## Results for crystals that contain niobium: mean nearest-neighbour distance, density and bulk modulus

Using VASP at the r2SCAN level, we obtain the mean nearest-neighbour distance, density and bulk modulus of 6 crystals that contain niobium, listed in the table.

| crystal | structure | mean nearest-neighbour distance (Å) | density (g/cm³) | bulk modulus (GPa) |
|---|---|---|---|---|
| TiNbSi2 | P4/mmm | 2.56 | 4.9 | 136.52 |
| Nb3Pt | Pm-3n | 2.66 | 11.4 | 217.48 |
| NbP | WC type | 2.54 | 6.4 | 192.50 |
| Nb2Co2SiGe | P-4m2 | 2.43 | 7.5 | 202.61 |
| NbAl6Mo | Cmmm | 2.69 | 4.8 | 144.18 |
| NbSiP | P4/nmm | 2.55 | 5.5 | 174.68 |

Among the crystals, Nb3Pt reaches the highest density with 11.4 g/cm³, while NbAl6Mo shows the lowest density with 4.8 g/cm³. The table shows a tendency for the density to increase with the bulk modulus. A comparison of NbAl6Mo and TiNbSi2 runs against this tendency. NbAl6Mo has the higher bulk modulus of the two (144.18 GPa against 136.52 GPa), while its density (4.8 g/cm³) is lower than that of TiNbSi2 (4.9 g/cm³).